We collect here the mean nearest-neighbour distance and Fermi velocity of 10 crystals that contain hafnium. PBE calculations in GPAW 26.7.0 provide every value.

```
crystal  structure  mean nearest-neighbour distance (Å)  mean Fermi velocity (×10⁵ m/s)
HfNi2W        Pmmm                                 2.65                           3.467
Hf2SN         Pmm2                                 2.41                           3.565
Hf2SeN        Pmm2                                 2.45                           3.605
HfAlC2      P4/mmm                                 2.25                           4.339
Hf2GeSn       P3m1                                 2.86                           4.862
HfSi          Cmmm                                 2.72                           4.976
HfNiSi2     P4/mmm                                 2.71                           5.051
HfPt     CsCl type                                 2.89                           6.260
HfNbC2        R-3m                                 2.27                           6.263
HfP      rock salt                                 2.62                           8.756
```

The mean nearest-neighbour distance ranges from 2.25 Å for HfAlC2 to 2.89 Å for HfPt. The Fermi velocity varies from crystal to crystal without any evident link to the mean nearest-neighbour distance.